## Volume per atom and density in a set of crystals of four elements

We calculated the volume per atom and density of 12 crystals of four elements with SevenNet-l3i5+D3(BJ) in SevenNet 0.13.0, and the table collects the results. The mean atomic mass is not a result of the calculations. It follows from the formula.

```
crystal     structure  volume per atom (Å³)  mean atomic mass (u)  density (g/cm³)
AlGaAg2S4        Aem2                21.362                 55.09            4.282
MgAlGaS4          R3m                19.976                 35.61            2.960
BaSr2Nb2O8        R3m                16.588                 48.18            4.823
Ba2HfTiO6        P4mm                13.874                 59.70            7.146
ScTaPb2O6        Amm2                13.851                 73.63            8.828
ScAl2InN4        P2/m                10.045                 33.72            5.574
Na3LiC2O6       P-6m2                12.034                 16.33            2.253
InSbTeSe2         R3m                26.979                104.42            6.427
LuAgPF            R3m                16.086                 83.20            8.589
MgCd3Se2S2         Cm                26.147                 72.95            4.633
LuScIn2O6       I-42m                12.820                 54.56            7.066
LiSiBO4           I-4                 9.476                 15.69            2.749
```

The mean atomic mass and the volume per atom tend to rise together: a higher mean atomic mass usually means a larger volume per atom. The tendency does not hold for ScTaPb2O6 and MgAlGaS4. Although ScTaPb2O6 has the higher mean atomic mass, 73.63 u compared with 35.61 u, its volume per atom of 13.851 Å³ is smaller than the 19.976 Å³ of MgAlGaS4. A second case of this kind involves LuAgPF and AlGaAg2S4. Here LuAgPF has the higher mean atomic mass (83.20 u versus 55.09 u), and still the volume per atom of LuAgPF, 16.086 Å³, is smaller than that of AlGaAg2S4, 21.362 Å³. ScTaPb2O6 and MgCd3Se2S2 show that a similar mean atomic mass need not mean a similar volume per atom. The mean atomic masses are 73.63 u and 72.95 u, the volumes per atom 13.851 Å³ and 26.147 Å³. Among these crystals, LiSiBO4 has the smallest volume per atom, 9.476 Å³, while that of InSbTeSe2 is largest, 26.979 Å³.